The band gap, lattice parameter a and lattice parameter b of 11 crystals of space group Cmm2 that contain sulfur are given in the table. All of them were obtained from calculations with r2SCAN in GPAW 26.7.0.

```
crystal     band gap (eV)   a (Å)  b (Å)
Cu3AsSe2S2           0.00  7.6118   7.67
VCu3Se2S2            1.04  7.6385   7.91
NbCu3S2O2            1.53  7.3114   7.82
ZnCd3Te2S2           0.98  8.5760   8.70
In5CuSe4S4           0.44  7.9908   8.18
Zn3CdSe2S2           1.81  7.9475   8.00
ZnIn2Se2S2           1.47  7.9489   8.15
MgZn3Se2S2           2.40  7.8816   7.93
TaCu3Se2S2           1.88  7.7909   8.04
Zn3PbSe2S2           1.13  7.8158   9.06
NbCu3Se2S2           1.63  7.7794   8.02
```

Zn3PbSe2S2 has the largest lattice parameter b in the table, at 9.06 Å. The smallest lattice parameter b belongs to Cu3AsSe2S2, at 7.67 Å. As a rough guide, the crystals whose lattice parameter b is larger are mostly also the ones whose lattice parameter a is larger. Compare Zn3PbSe2S2 with ZnIn2Se2S2: the lattice parameter b is 9.06 Å for Zn3PbSe2S2 and 8.15 Å for ZnIn2Se2S2, so Zn3PbSe2S2 has the larger lattice parameter b. Even so, its lattice parameter a of 7.8158 Å is smaller than the 7.9489 Å of ZnIn2Se2S2. Look at VCu3Se2S2 7.91 Å, NbCu3Se2S2 8.02 Å, TaCu3Se2S2 8.04 Å, where just one element goes down the periodic table within its group. The lattice parameter b increases throughout. Among the 5 crystals that contain zinc, the lattice parameter b averages 8.37 Å, while the other crystals average 7.94 Å.